**Elastic constant C33, mean nearest-neighbour distance and elastic constant C12 across crystals of three elements**

Here we collect 12 crystals of three elements. For each, the elastic constant C33, mean nearest-neighbour distance and elastic constant C12 were calculated with PET-OMat-S, using UPET 0.3.1.

| crystal | structure | C33 (GPa) | mean nearest-neighbour distance (Å) | C12 (GPa) |
|---|---|---|---|---|
| Na6SeC | R-3m | 7.4 | 2.68 | 10.22 |
| TiSn3S8 | R-3m | 79.1 | 2.53 | 21.02 |
| Y2BiSb | R-3m | 76.5 | 3.12 | 28.66 |
| V2AlC | R3m | 300.8 | 2.20 | 70.84 |
| Nb2AlC | P6_3/mmc | 256.5 | 2.37 | 73.18 |
| Ni2HgPb | P-6m2 | 149.5 | 2.67 | 76.95 |
| MnAl2W | P4/mmm | 226.2 | 2.74 | 94.77 |
| Cu2AuSn | P-6m2 | 134.6 | 2.57 | 100.61 |
| VSi4C5 | P3m1 | 454.1 | 1.90 | 104.58 |
| Ta3P2C | R32 | 404.9 | 2.43 | 144.50 |
| TaAl2Ru3 | P4/mmm | 385.1 | 2.64 | 146.92 |
| CdNi4Ge | P-6m2 | 288.1 | 2.44 | 181.34 |

The largest mean nearest-neighbour distance in the table belongs to Y2BiSb (3.12 Å). The smallest mean nearest-neighbour distance belongs to VSi4C5 (1.90 Å). Crystals with a higher elastic constant C33 mostly have a smaller mean nearest-neighbour distance, although this is a tendency rather than a strict rule. An exception appears with MnAl2W and TiSn3S8. The mean nearest-neighbour distance of MnAl2W is larger (2.74 Å, against 2.53 Å for TiSn3S8), even though MnAl2W has the higher elastic constant C33 (226.2 GPa, against 79.1 GPa).